**Table of mean nearest-neighbour distance, ionisation energy, band gap and electron affinity: films that contain oxygen**

The table lists mean nearest-neighbour distance, ionisation energy, band gap and electron affinity for 7 films that contain oxygen. All values were calculated with PBEsol in Quantum ESPRESSO.

| crystal | crystal structure | film | mean nearest-neighbour distance (Å) | ionisation energy (eV) | band gap (eV) | electron affinity (eV) |
|---|---|---|---|---|---|---|
| HfTiO4(001) | P2_1 | 10.1 Å | 1.962 | 4.463 | 2.67 | 1.79 |
| Li5AlO4(010) | Pmmn | 9.6 Å | 1.827 | 4.903 | 3.26 | 1.65 |
| In2O3(100) | Pbcn | 8.0 Å | 2.086 | 5.815 | 1.21 | 4.61 |
| SrSb2O6(10-11) | P-31m | 14.0 Å | 2.041 | 6.847 | 2.22 | 4.62 |
| AlGaO3(110) | C2/m | 5.8 Å | 1.802 | 7.117 | 3.05 | 4.07 |
| YNbO4(010) | C2/c | 16.4 Å | 1.935 | 7.121 | 3.29 | 3.83 |
| SiO2(100) | P4_12_12 | 5.0 Å | 1.631 | 8.578 | 5.76 | 2.82 |

Of all entries, In2O3(100) shows the largest mean nearest-neighbour distance (2.086 Å) and SiO2(100) the smallest (1.631 Å). Crystals with a larger band gap mostly have a smaller mean nearest-neighbour distance. YNbO4(010) and AlGaO3(110) go against this. YNbO4(010) has the larger band gap (3.29 eV against 3.05 eV), yet its mean nearest-neighbour distance is larger: 1.935 Å against 1.802 Å.